**Results for films that contain vanadium: work function and density of states near the Fermi level**

The following table holds calculated work function and density of states near the Fermi level for 6 films that contain vanadium. The calculations used HISS and were run in the unnamed plane-wave code. The structures entering these calculations are those obtained earlier by relaxation with PBEsol.

| crystal | film | work function (eV) | DOS within 0.2 eV of the Fermi level (states/eV per atom) |
|---|---|---|---|
| V3PtRu2(110) | 13 Å, Pt at the surface | 4.8 | 0.508 |
| VRu(110) | 13 Å, Ru at the surface | 4.8 | 0.786 |
| Ta3VW(100) | 7 Å, V at the surface | 4.1 | 0.764 |
| V7W2(111) | 8 Å, W at the surface | 4.1 | 0.674 |
| TiV2C2(11-20) | 7 Å, Ti at the surface | 3.4 | 0.298 |
| Ta2V7(111) | 8 Å, Ta at the surface | 3.1 | 1.113 |

Between density of states near the Fermi level and work function, the values in the table reveal no clear connection. Of the crystals in the table, Ta2V7(111) has the highest density of states near the Fermi level, 1.113 states/eV per atom, and TiV2C2(11-20) the lowest density of states near the Fermi level, 0.298 states/eV per atom.